### Crystals of space group R3: band gap and effective electron mass

For 11 crystals of space group R3, band gap and effective electron mass were calculated with LDA, using VASP. The results are collected below. The calculations start from structures that had already been relaxed with PBEsol. Mean atomic mass follows from the formula alone and is not a result of the calculations.

| crystal | mean atomic mass (u) | band gap (eV) | electron mass (mₑ) |
|---|---|---|---|
| AlGa4InP6 | 50.54 | 1.2 | 0.1 |
| Zn2GeSnO6 | 41.81 | 1.4 | 0.2 |
| AlGa2InO6 | 37.72 | 2.7 | 0.3 |
| LuAlIn2O6 | 52.76 | 2.5 | 0.3 |
| Hf3Ge3N8 | 61.82 | 1.2 | 0.3 |
| ScAlIn2O6 | 39.76 | 2.8 | 0.3 |
| Si3Ge3N8 | 29.59 | 2.9 | 0.4 |
| Lu2MgHfO6 | 64.87 | 4.5 | 0.4 |
| Y3AlO6 | 38.97 | 4.5 | 0.5 |
| Na2TaNbO6 | 41.58 | 2.5 | 0.6 |
| NaLiTaNbO6 | 39.98 | 3.1 | 1.1 |

- Crystals with larger effective electron masses mostly have larger band gaps as well.
- Compare Na2TaNbO6 and ScAlIn2O6. With 0.6 mₑ, the effective electron mass of Na2TaNbO6 is larger than the 0.3 mₑ of ScAlIn2O6, yet its band gap, 2.5 eV, is smaller than 2.8 eV.
- The mean band gap is 3.0 eV among the 8 crystals that contain oxygen and 1.8 eV among the others.